Each of the 7 crystals that contain oxygen in the table has its Debye temperature and minimum optical phonon frequency from a calculation with r2SCAN, run in VASP 6.6.1.

| crystal | structure | elastic Debye temperature (K) | min. optical phonon at Γ (cm⁻¹) |
|---|---|---|---|
| GeO2 | P3_121 | 342.84 | 120.88 |
| Ba2BiPO6 | Fm-3m | 442.76 | 108.78 |
| HfO2 | Pca2_1 | 507.69 | 124.45 |
| SnO2 | Pbcn | 527.81 | 145.00 |
| SnO2 | P4_2/mnm | 550.40 | 119.37 |
| ScAlO3 | R3c | 806.55 | 244.19 |
| Si3GeO8 | Pmmm | 1062.42 | 202.62 |

The minimum optical phonon frequency ranges from 108.78 cm⁻¹ for Ba2BiPO6 to 244.19 cm⁻¹ for ScAlO3. There is a tendency for the Debye temperature to be higher in crystals whose minimum optical phonon frequency is higher. Compare HfO2 with SnO2 (P4_2/mnm): a higher minimum optical phonon frequency for HfO2 (124.45 cm⁻¹ against 119.37 cm⁻¹) comes with a lower Debye temperature (507.69 K against 550.40 K).